Ionisation energy, mean nearest-neighbour distance and electron affinity in films with (10-11) faces

The table lists the calculated ionisation energy, mean nearest-neighbour distance and electron affinity of 8 films with (10-11) faces, obtained with PBEsol in the unnamed plane-wave code.

| crystal | crystal structure | film | ionisation energy (eV) | mean nearest-neighbour distance (Å) | electron affinity (eV) |
|---|---|---|---|---|---|
| GeO2(10-11) | P3_121 | 13.8 Å | 7.7 | 1.7239 | 7.090 |
| ZrGe2O6(10-11) | – | 12 Å, O at the surface | 7.1 | 1.8752 | 3.932 |
| TiZnO3(10-11) | R-3 | 16.7 Å | 6.7 | 1.8744 | 3.922 |
| CdTiO3(10-11) | R-3 | 13.0 Å | 6.3 | 1.9168 | 3.473 |
| MgGeO3(10-11) | R-3 | 8.2 Å | 5.9 | 1.8566 | 3.503 |
| CaMg2Sb2(10-11) | P-3m1 | 14.2 Å | 4.9 | 2.8655 | 4.074 |
| KSbO3(10-11) | R-3 | 9.1 Å | 4.7 | 2.0872 | 2.217 |
| SrMg2As2(10-11) | P-3m1 | 16.9 Å | 3.8 | 2.7439 | 2.507 |

Of the crystals listed, CaMg2Sb2(10-11) has the largest mean nearest-neighbour distance (2.8655 Å) and GeO2(10-11) the smallest mean nearest-neighbour distance (1.7239 Å). The mean nearest-neighbour distance broadly runs against the ionisation energy: crystals whose ionisation energy is higher mostly have a smaller mean nearest-neighbour distance. ZrGe2O6(10-11) departs from this: its ionisation energy is higher than that of MgGeO3(10-11) (7.1 eV against 5.9 eV), yet its mean nearest-neighbour distance is larger (1.8752 Å against 1.8566 Å).